Estimated Vickers hardness, Debye temperature and elastic constant C33 for a set of crystals of two elements

Please find below the estimated Vickers hardness, Debye temperature and elastic constant C33 of 7 crystals of two elements, which I calculated with HSE06 in VASP.

| crystal | structure | estimated Vickers hardness (GPa) | elastic Debye temperature (K) | C33 (GPa) |
|---|---|---|---|---|
| SiC | P6_3mc | 30.6 | 1190.43 | 582 |
| SiGe | P6_3mc | 9.7 | 480.19 | 198 |
| GaN | wurtzite | 17.7 | 643.11 | 396 |
| SiSn | P6_3mc | 6.6 | 343.08 | 144 |
| InP | wurtzite | 5.4 | 308.80 | 138 |
| AlN | wurtzite | 20.0 | 961.02 | 385 |
| GaP | wurtzite | 8.6 | 450.43 | 197 |

Crystals with a higher Debye temperature tend, on the whole, to have a higher elastic constant C33 as well. An exception can be seen in AlN, whose Debye temperature (961.02 K) is higher than that of GaN (643.11 K), while its elastic constant C33 (385 GPa) is lower than that of GaN (396 GPa). The elastic constant C33 ranges from 138 GPa for InP to 582 GPa for SiC.